Table of mean nearest-neighbour distance and Fermi velocity for crystals of three elements

The values in this table are mean nearest-neighbour distance and Fermi velocity for 10 crystals of three elements, calculated in GPAW 26.7.0 at the LDA level.

```
crystal  structure  mean nearest-neighbour distance (Å)  mean Fermi velocity (×10⁵ m/s)
ZrWSi2       P-6m2                                2.439                           4.118
MgCdAg2    Heusler                                2.808                          13.831
MnFePt        P3m1                                2.396                           3.286
Al2NiRu     P4/mmm                                2.511                           5.485
CoNi2Ru       C2/m                                2.460                           2.239
TaGaNi2    Heusler                                2.535                           3.733
TaGaCu2    Heusler                                2.587                           3.837
LiZnAl        P4mm                                2.697                           9.163
CuSnO2        I4mm                                2.019                           3.195
NbWMo2        P2/m                                2.712                           7.385
```

If you compare Fermi velocities and mean nearest-neighbour distances, the crystals with the higher Fermi velocities mostly also have the larger mean nearest-neighbour distances. The trend does not hold everywhere. ZrWSi2 has a higher Fermi velocity than TaGaNi2 (4.118 ×10⁵ m/s vs. 3.733 ×10⁵ m/s), and still its mean nearest-neighbour distance (2.439 Å) is smaller than that of TaGaNi2 (2.535 Å). A similar case is MnFePt against CoNi2Ru. The Fermi velocity of MnFePt is higher (3.286 ×10⁵ m/s versus 2.239 ×10⁵ m/s), but its mean nearest-neighbour distance of 2.396 Å is smaller than the 2.460 Å of CoNi2Ru. Of all the entries, MgCdAg2 comes out with the largest mean nearest-neighbour distance (2.808 Å) and CuSnO2 with the smallest (2.019 Å).